This entry gives outward shift of the neighbours and defect formation energy for 10 point defects in crystals that contain scandium. The values come from PBEsol calculations in Quantum ESPRESSO.

| crystal | crystal structure | defect | mean outward shift of neighbours (Å) | defect formation energy (eV) |
|---|---|---|---|---|
| YScTa2O8 | P2 | Ta vacancy (site 2 of 2), cell of 23 atoms | 0.324 | 17.673 |
| YScInN3 | Imm2 | In vacancy, cell of 29 atoms | 0.138 | 4.911 |
| Sc5AlInN7 | Cm | Sc vacancy (site 4 of 5), cell of 27 atoms | 0.126 | 9.394 |
| YScN2 | Cm | Y-on-Sc antisite (site 1 of 3), cell of 36 atoms | 0.060 | 0.483 |
| YScIn2N4 | P4/mmm | N vacancy (next to 2 In and 4 Y), cell of 31 atoms | 0.003 | 2.263 |
| Sc2GeTe3Se | – | Te vacancy (site 2 of 3), sheet, cell of 27 atoms | -0.052 | 3.450 |
| ScInN2 | Pmm2 | Sc-on-In antisite (site 1 of 3), cell of 24 atoms | -0.056 | -4.647 |
| Y2Sc2InN5 | R3m | Sc-on-Y antisite (site 2 of 2), cell of 30 atoms | -0.070 | -0.335 |
| Y3Sc2GaN6 | P3m1 | Sc-on-Y antisite (site 3 of 3), cell of 36 atoms | -0.070 | -0.408 |
| ScRu | R-3m | Ru-on-Sc antisite, +2% biaxial strain in the (111) plane, cell of 32 atoms | -0.104 | 2.459 |

For outward shift of the neighbours, the top value is 0.324 Å, for the Ta vacancy in YScTa2O8. The bottom value is -0.104 Å, for the Ru-on-Sc antisite in ScRu. Outward shift of the neighbours and defect formation energy tend to rise together. Where the outward shift of the neighbours is larger, the defect formation energy is mostly higher. An example that breaks the trend is the Sc-on-In antisite in ScInN2, whose outward shift of the neighbours of -0.056 Å is larger than the -0.104 Å of the Ru-on-Sc antisite in ScRu, but whose defect formation energy of -4.647 eV is lower than the 2.459 eV of the Ru-on-Sc antisite in ScRu. The defects are neutral. Their energies are for atoms exchanged with the pure elements.